### A table of volume per atom and formation energy for crystals of space group P2

The table below lists the volume per atom and formation energy of 19 crystals of space group P2, calculated with PBEsol in GPAW 26.7.0. Unlike the other columns, the mean atomic mass comes from the chemical formula, not from the calculations. Whether all of these crystals can be made is beyond what such calculations show, and some are only known on paper.

<table>
<tr><th>crystal</th><th>volume per atom (Å³)</th><th>mean atomic mass (u)</th><th>formation energy (eV/atom)</th></tr>
<tr><td>Y2TaNbO8</td><td>11.99</td><td>48</td><td>-3.3075</td></tr>
<tr><td>ZrHfTi2O8</td><td>12.71</td><td>41</td><td>-3.2894</td></tr>
<tr><td>La2TaNbO8</td><td>13.53</td><td>57</td><td>-3.2502</td></tr>
<tr><td>Sc2TaNbO8</td><td>11.52</td><td>41</td><td>-3.2103</td></tr>
<tr><td>ZrHfTiSiO8</td><td>11.95</td><td>39</td><td>-3.1217</td></tr>
<tr><td>ZrHfSi2O8</td><td>11.19</td><td>38</td><td>-2.9451</td></tr>
<tr><td>HfTi2GeO8</td><td>11.87</td><td>40</td><td>-2.8276</td></tr>
<tr><td>SiGeO4</td><td>13.22</td><td>27</td><td>-2.1858</td></tr>
<tr><td>HfSiGePbO8</td><td>10.64</td><td>51</td><td>-2.0905</td></tr>
<tr><td>AlCuMo2O8</td><td>10.22</td><td>34</td><td>-1.9951</td></tr>
<tr><td>AuW2SbO8</td><td>13.26</td><td>68</td><td>-1.6027</td></tr>
<tr><td>TiNbMoSi6</td><td>13.84</td><td>45</td><td>-0.6362</td></tr>
<tr><td>ZrTiMoSi6</td><td>14.42</td><td>45</td><td>-0.6143</td></tr>
<tr><td>HfTiTaSi6</td><td>14.70</td><td>64</td><td>-0.6087</td></tr>
<tr><td>ZrMoSi4</td><td>14.66</td><td>50</td><td>-0.5883</td></tr>
<tr><td>HfTa2Si2Ge4</td><td>15.77</td><td>99</td><td>-0.4609</td></tr>
<tr><td>AlCuMo2Se8</td><td>19.66</td><td>76</td><td>-0.3095</td></tr>
<tr><td>InAu9Sn2</td><td>18.45</td><td>177</td><td>-0.0886</td></tr>
<tr><td>GeSn</td><td>22.57</td><td>96</td><td>0.0945</td></tr>
</table>

- Where the mean atomic mass is higher, the volume per atom is usually larger too.
- Not every pair follows this. For HfSiGePbO8 and SiGeO4 the mean atomic mass is 51 u and 27 u, and the volume per atom is 10.64 Å³ and 13.22 Å³, so HfSiGePbO8 has the higher mean atomic mass but the smaller volume per atom.
- Likewise, AuW2SbO8 has a higher mean atomic mass than ZrMoSi4 (68 u and 50 u), while its volume per atom is smaller (13.26 Å³ and 14.66 Å³).
- A series in which one element moves down its group shows the volume per atom increasing at every step: Sc2TaNbO8 11.52 Å³, Y2TaNbO8 11.99 Å³, La2TaNbO8 13.53 Å³.
- Mean volume per atom: 12.01 Å³ for the 11 crystals that contain oxygen, 16.76 Å³ for all others.
- Among these crystals, AlCuMo2O8 has the smallest volume per atom (10.22 Å³) and GeSn the largest (22.57 Å³).